For 11 films with (010) faces, the ionisation energy, mean nearest-neighbour distance and minimum direct gap were calculated with PBE in GPAW and are given in the table.

| crystal | crystal structure | film | ionisation energy (eV) | mean nearest-neighbour distance (Å) | minimum direct gap (eV) |
|---|---|---|---|---|---|
| SiGeO4(010) | Cmmm | 9.3 Å | 7.533 | 1.8204 | 1.833 |
| HfSiO4(010) | Cmmm | 16.4 Å | 6.999 | 1.8697 | 1.371 |
| Zn4SeS3(010) | Cm | 5.9 Å | 5.947 | 2.3159 | 2.278 |
| Al2AsP(010) | Cm | 7.9 Å | 5.557 | 2.3819 | 1.503 |
| Al3BP4(010) | Cm | 9.3 Å | 5.482 | 2.1631 | 1.575 |
| AlGa3InAs5(010) | Cm | 4.1 Å | 5.300 | 2.4572 | 1.689 |
| Ga2InAs3(010) | Imm2 | 6.2 Å | 4.992 | 2.5215 | 0.976 |
| GaInAs2(010) | Cm | 10.5 Å | 4.891 | 2.5340 | 0.729 |
| In3SbAsP(010) | Cm | 8.9 Å | 4.882 | 2.6259 | 0.910 |
| YAl3N4(010) | Cm | 4.9 Å | 4.334 | 1.8881 | 1.551 |
| Sc2AlInN4(010) | C2/m | 4.8 Å | 3.827 | 2.0332 | 0.296 |

The ionisation energy ranges from 3.827 eV for Sc2AlInN4(010) to 7.533 eV for SiGeO4(010). Crystals with a larger minimum direct gap tend to have a higher ionisation energy as well.

AlGa3InAs5(010) does not follow this tendency. Compared with HfSiO4(010), it has the larger minimum direct gap (1.689 eV against 1.371 eV), but the lower ionisation energy (5.300 eV against 6.999 eV). In addition, YAl3N4(010) deviates from the tendency when compared with Ga2InAs3(010). Its minimum direct gap is larger (1.551 eV compared with 0.976 eV), whereas its ionisation energy is lower than that of Ga2InAs3(010) (4.334 eV compared with 4.992 eV). Crystals that contain indium, 5 in number, have a mean ionisation energy of 4.778 eV. For the others the mean is 5.975 eV.